This entry collects mean nearest-neighbour distance, electron affinity and band gap for 11 films with (110) faces. The values come from r2SCAN+rVV10 calculations carried out in the unnamed plane-wave code.

| crystal | crystal structure | film | mean nearest-neighbour distance (Å) | electron affinity (eV) | band gap (eV) |
|---|---|---|---|---|---|
| TiO2(110) | rutile | 12.9 Å | 1.864 | 5.247 | 2.5 |
| SiGeO4(110) | I4_1md | 8.6 Å | 1.759 | 5.031 | 3.8 |
| Cs2PtBr6(110) | – | 8 Å, Br at the surface | 2.746 | 4.823 | 1.8 |
| Mn2As2O7(110) | C2/m | 5.2 Å | 1.753 | 4.293 | 2.0 |
| PbS(110) | rock salt | 18.8 Å | 2.852 | 4.040 | 0.3 |
| HfO2(110) | P4_2/mnm | 10.4 Å | 2.014 | 3.975 | 3.2 |
| PbTe(110) | rock salt | 18.1 Å | 3.095 | 3.924 | 1.0 |
| AlN(110) | zinc blende | 4.6 Å | 1.815 | 3.292 | 2.0 |
| YScInN3(110) | I4mm | 7.0 Å | 2.246 | 2.620 | 1.2 |
| YPO4(110) | I4_1/amd | 9.7 Å | 1.665 | 2.279 | 5.4 |
| CaF2(110) | fluorite | 3.8 Å | 2.217 | 0.855 | 6.8 |

TiO2(110) has the largest electron affinity in the table, at 5.247 eV, while CaF2(110) has the smallest, at 0.855 eV. The electron affinity and the band gap do not appear to be related in any consistent way here.